This section reports calculated values of the distance to the site's neighbours and change in volume per atom for 13 point defects in crystals that contain nitrogen. All calculations were carried out in the unnamed plane-wave code at the r2SCAN level.

| crystal | crystal structure | defect | mean distance to neighbours (Å) | change in volume (%) |
|---|---|---|---|---|
| SiGe5N8 | Cc | C-doped, cell of 28 atoms | 1.90 | 0.835 |
| AlN | zinc blende | 6.25% Co | 1.94 | 0.442 |
| GaAlN2 | P3m1 | 8.33% Zn | 2.02 | 0.576 |
| MoN | P6_3/mmc | W-doped, −0.8% biaxial strain in the (0001) plane, cell of 32 atoms | 2.11 | 0.092 |
| Ta5NbN3 | Cm | O-doped, cell of 27 atoms | 2.17 | 0.179 |
| GaAl3N4 | Pm | Cd-doped, cell of 32 atoms | 2.18 | 2.923 |
| Ta2Nb3N5 | P-6m2 | Mo-doped, cell of 40 atoms | 2.21 | -0.372 |
| Y3Sc4N7 | R3m | 16.7% Hf | 2.26 | -1.902 |
| ZrHfN2 | C2/m | 12.5% C | 2.26 | 1.045 |
| HfNb3C2N2 | P-6m2 | B-doped, cell of 32 atoms | 2.27 | 1.005 |
| Sc8ZrN6 | R-3 | 5.56% O | 2.27 | -0.190 |
| TiN | rock salt | Pd-doped, cell of 54 atoms | 2.31 | 1.043 |
| Y2Sc2In3N7 | Imm2 | 7.14% C | 2.36 | 0.865 |

The largest distance to the site's neighbours in the table belongs to Y2Sc2In3N7 with 7.14% C (2.36 Å), whereas the smallest distance to the site's neighbours is found for C-doped SiGe5N8 (1.90 Å). Within this set, the change in volume per atom shows no evident dependence on the distance to the site's neighbours. The crystals Y3Sc4N7 with 16.7% Hf and B-doped HfNb3C2N2 have nearly the same distance to the site's neighbours (2.26 Å and 2.27 Å) but clearly different values of change in volume per atom (-1.902 % and 1.005 %).